Crystals that contain germanium and their effective hole mass, band gap and effective electron mass

The table below lists the effective hole mass, band gap and effective electron mass of 10 crystals that contain germanium, calculated with LDA in SIESTA. No calculation is needed for the mean atomic mass, which is determined by the formula.

```
crystal     structure  mean atomic mass (u)  hole mass (mₑ)  band gap (eV)  electron mass (mₑ)
Mg2SiGeN4        P2_1                  25.7             1.5          3.615                0.32
MgGeO3           C2/c                  29.0             1.9          2.516                0.35
SiGe2SnO8        Cmm2                  35.0             1.3          1.509                0.26
SiGe2SnO8        Cmmm                  35.0             1.4          1.668                0.26
Ge3N4            P31c                  39.1             1.3          2.398                0.28
In2SiGeO7          Cm                  40.2             2.0          2.435                0.30
Si9Ge5            R3m                  44.0             0.2          0.393                0.26
HfSiGePbO8        P-1                  51.2             1.7          1.035                0.34
LiGeBSe4          I-4                  58.0             1.0          1.552                0.55
Sc2Ge2Te5       P-3m1                  97.0             0.5          0.455                0.46
```

Crystals with a larger band gap mostly have a larger effective hole mass as well. For Ge3N4 and HfSiGePbO8, the tendency is reversed. Although Ge3N4 has the larger band gap (2.398 eV against 1.035 eV), its effective hole mass of 1.3 mₑ is smaller than that of HfSiGePbO8, 1.7 mₑ. In the data for Mg2SiGeN4 and In2SiGeO7, too, the tendency does not hold. The band gap is larger for Mg2SiGeN4 (3.615 eV) than for In2SiGeO7 (2.435 eV), yet the effective hole mass of Mg2SiGeN4 is smaller, with 1.5 mₑ against 2.0 mₑ. The 5 crystals that contain oxygen have a mean effective hole mass of 1.7 mₑ, while the others average 0.9 mₑ. Of all entries, In2SiGeO7 has the largest effective hole mass (2.0 mₑ) and Si9Ge5 the smallest (0.2 mₑ).